How crystals that contain arsenic compare in minimum optical phonon frequency and Debye temperature

Using GFN1-xTB as implemented in tblite, we computed the minimum optical phonon frequency and Debye temperature of 12 crystals that contain arsenic, and the table shows them side by side.

```
crystal	structure	min. optical phonon at Γ (cm⁻¹)	elastic Debye temperature (K)
Ga3InSbAs3	Cm	22	235.12
In3AsP2	P6_3mc	23	232.28
Ga5SbAs4	Cm	37	265.01
Al8As7P	Pmm2	44	333.22
Al6As5P	Cm	46	339.34
Al6AsP5	P3m1	47	447.66
AlGa4As5	I-4m2	49	279.01
AlGa6As5P2	Cm	54	299.85
Al3As2P	Cmc2_1	56	366.68
Al3AsP2	P-4m2	61	420.52
Al5AsP4	Imm2	75	448.52
B5SbAsP3	R3m	81	728.73
```

At the top stands B5SbAsP3, whose Debye temperature of 728.73 K is the highest in the table. At the other end lies In3AsP2, at 232.28 K. As a rule, though not without exceptions, the Debye temperature is higher where the minimum optical phonon frequency is higher. AlGa4As5 and Al8As7P do not fit the pattern. The minimum optical phonon frequency of AlGa4As5, 49 cm⁻¹, is higher than that of Al8As7P, 44 cm⁻¹, but its Debye temperature is lower: 279.01 K versus 333.22 K. Those that contain gallium, 4 in all, reach a mean Debye temperature of 269.75 K, while the remaining crystals average 414.62 K.